This table lists 9 crystals that contain caesium. For each one it gives the band gap and formation energy. All values were calculated with PBE in VASP 6.6.1.

| crystal | structure | band gap (eV) | formation energy (eV/atom) |
|---|---|---|---|
| CsYMg8 | C2/m | 0.0 | 0.15 |
| Cs5SrCaP3 | I-4m2 | 0.3 | -0.43 |
| CsYSn2O6 | P4/mmm | 0.8 | -1.94 |
| Cs2Se5 | P2_12_12_1 | 1.1 | -0.63 |
| Cs3Sb2Br9 | P-3m1 | 2.0 | -1.30 |
| CsGaS2 | C2/c | 3.1 | -1.06 |
| Cs2Rb3KBr6 | Cmmm | 4.0 | -1.79 |
| Cs2InTlF6 | Fm-3m | 4.0 | -2.54 |
| Cs4BaBr6 | R-3c | 4.3 | -2.00 |

For the band gap, the two ends are Cs4BaBr6 at 4.3 eV and CsYMg8 at 0.0 eV. Put the band gap next to the formation energy. Mostly, when one goes up, the other goes down.

Here's an exception. The band gap of CsGaS2, 3.1 eV, is larger than the 0.8 eV of CsYSn2O6. Even so, the formation energy of CsGaS2 is higher: -1.06 eV/atom, where CsYSn2O6 has -1.94 eV/atom. There are 3 crystals here that contain bromine. On average their band gap is 3.4 eV, against 1.6 eV for the remaining ones.

One thing about PBE: its band gaps are usually smaller than the measured ones.